# Formation energy, Fermi velocity and mean nearest-neighbour distance calculated for crystals that contain titanium

Using Quantum ESPRESSO with LDA, we calculated the formation energy, Fermi velocity and mean nearest-neighbour distance of 12 crystals that contain titanium. The table summarizes the values. The mean atomic mass is taken from the formula of each crystal and was not calculated.

```
crystal           formation energy (eV/atom)  mean Fermi velocity (×10⁵ m/s)  mean nearest-neighbour distance (Å)  mean atomic mass (u)
Ti2AlRu (P4/mmm)                      -0.518                             2.3                                 2.64                  55.9
TiWCN (P3m1)                          -0.904                             2.4                                 2.14                  64.4
Ti2In (I4/mmm)                        -0.194                             2.6                                 2.82                  70.2
TiAlW2 (Heusler)                       0.185                             3.0                                 2.68                 110.6
TiCu (WC type)                         0.075                             3.1                                 2.60                  55.7
TiSeS (P3m1)                          -1.327                             3.9                                 2.42                  53.0
TiTaN2 (P-6m2)                        -1.830                             4.0                                 2.13                  64.2
Ti2PtW (P4/mmm)                       -0.577                             4.0                                 2.68                 118.7
TiMo (R-3m)                            0.147                             4.4                                 2.63                  71.9
TiMoCN (P4/mmm)                       -0.899                             6.3                                 2.12                  42.5
ZrTiN2 (P4/mmm)                       -2.104                             7.5                                 2.18                  41.8
TiRu (CsCl type)                      -0.768                             7.5                                 2.62                  74.5
```

The formation energy ranges from -2.104 eV/atom for ZrTiN2 to 0.185 eV/atom for TiAlW2. In most cases, a larger mean nearest-neighbour distance goes together with a higher formation energy. Compare Ti2PtW and TiCu: the mean nearest-neighbour distance is larger for Ti2PtW (2.68 Å as opposed to 2.60 Å), yet the formation energy of Ti2PtW is lower, at -0.577 eV/atom against 0.075 eV/atom. ZrTiN2 and TiMoCN likewise go against the tendency. With a mean nearest-neighbour distance of 2.18 Å, ZrTiN2 is above TiMoCN at 2.12 Å. Even so, the formation energy of ZrTiN2 is lower: -2.104 eV/atom against -0.899 eV/atom. Although TiTaN2 and TiMoCN share almost the same mean nearest-neighbour distance (2.13 Å against 2.12 Å), the formation energy of TiTaN2 is -1.830 eV/atom and that of TiMoCN is -0.899 eV/atom.